The table below lists the distance to the site's neighbours, gap between filled and empty levels, change in volume per atom and maximum atomic spin moment of 7 point defects in crystals that contain oxygen, as calculated with PBEsol in SIESTA 5.4.2.

| crystal | crystal structure | defect | mean distance to neighbours (Å) | gap between filled and empty levels (eV) | change in volume (%) | max. spin moment of an atom (μB) |
|---|---|---|---|---|---|---|
| AlGaAg2O4 | P-3m1 | Zn-doped, cell of 32 atoms | 2.0540 | 0.000 | 1.2 | 0.1 |
| SiO2 | P6_322 | Br-doped, cell of 36 atoms | 2.4709 | 0.658 | -0.3 | 0.3 |
| LaTaO4 | Cmc2_1 | Sn-doped, cell of 24 atoms | 2.0769 | 0.262 | 0.3 | 0.5 |
| WMoO6 | P4mm | 16.7% N | 1.8078 | 0.000 | 1.4 | 0.6 |
| HfSi3O8 | P2/m | 6.25% N | 1.9629 | 0.000 | 0.6 | 0.6 |
| Sc2ZnSnO6 | R3 | 16.7% N | 2.1984 | 0.330 | 1.9 | 0.8 |
| LiScBi2O7 | C2 | 7.14% N | 2.2347 | 0.412 | 0.8 | 1.1 |

On the whole, crystals with a larger gap between filled and empty levels also have a larger distance to the site's neighbours.